## Calculated band gaps of crystals that contain bismuth

I calculated the band gaps of 11 crystals that contain bismuth with r2SCAN in VASP 6.6.1 and list the results in the table below. The geometries come from an earlier relaxation with PBE, not from the method used for the properties. Note on the mass column: these values follow from the formulas and were not computed.

```
crystal,structure,band gap (eV),mean atomic mass (u)
LaBi3,Cu3Au type,0.0,191
TaNbBi2,Pc,0.0,173
GaInBi2,R-3m,0.0,151
Ba6Bi2PN,P-3m1,0.8,129
InNi2Bi,Pmn2_1,0.0,110
NaBiSe2,P4/mmm,0.0,97
Bi2SO2,I4/mmm,1.2,96
AgBiO2,R-3m,0.2,87
B2BiAs,P-4m2,0.5,76
NaBiO2,P2_1/m,1.8,66
YAl2BiO6,I-42m,3.1,45
```

Among the crystals, 4 contain oxygen. Their mean band gap is 1.6 eV, compared with 0.2 eV for the others. Crystals with a larger band gap tend to have a lower mean atomic mass. An exception is found for Ba6Bi2PN and NaBiSe2: the band gap of Ba6Bi2PN is larger (0.8 eV against 0.0 eV), yet its mean atomic mass is higher (129 u against 97 u).